## Computed maximum zone-centre phonon frequency without LO shift and longitudinal speed of sound of crystals that contain sulfur

The table covers 14 crystals that contain sulfur. Their maximum zone-centre phonon frequency without LO shift and longitudinal speed of sound were not measured but calculated, using PET-MAD-S 1.6 as implemented in UPET. These calculations did not show whether all of these crystals can be made, and some of them exist only on paper.

```
crystal,structure,"max. phonon at Γ, no LO shift (cm⁻¹)",longitudinal speed of sound (km/s)
HgS,wurtzite,278,3.10
LaSc2S4I,P4/mmm,300,4.36
In2Au2SeS3,C2,335,2.45
GaCuS2,I-42d,347,5.29
Be3CdSeS3,Amm2,580,5.82
MgZn2Cd3S6,P3m1,400,4.66
Zn4TeS3,Cm,307,4.78
TlCuSeS,Pmm2,260,3.67
BeCdSeS,Pmm2,525,4.84
CdS,wurtzite,301,4.14
SrZr2PbS6,Pmm2,412,4.17
Ga2CS,P3m1,643,6.00
Hg4TeSe2S,P3m1,238,2.85
Cd2PbSe2S,P-3m1,222,3.69
```

- Of all entries, Ga2CS had the highest maximum zone-centre phonon frequency without LO shift, at 643 cm⁻¹, and Cd2PbSe2S the lowest, at 222 cm⁻¹.
- A higher longitudinal speed of sound tended to go with a higher maximum zone-centre phonon frequency without LO shift in this table.
- An example that did not follow was Cd2PbSe2S against In2Au2SeS3. The longitudinal speed of sound was 3.69 km/s for Cd2PbSe2S and 2.45 km/s for In2Au2SeS3, yet the maximum zone-centre phonon frequency without LO shift of Cd2PbSe2S (222 cm⁻¹) was lower than that of In2Au2SeS3 (335 cm⁻¹).
- Another exception was found for Zn4TeS3, which had a higher longitudinal speed of sound than SrZr2PbS6 (4.78 km/s and 4.17 km/s) but a maximum zone-centre phonon frequency without LO shift that was lower (307 cm⁻¹ and 412 cm⁻¹).
- A close match in longitudinal speed of sound (4.78 km/s for Zn4TeS3, 4.84 km/s for BeCdSeS) did not carry over to the maximum zone-centre phonon frequency without LO shift, which was 307 cm⁻¹ and 525 cm⁻¹ respectively.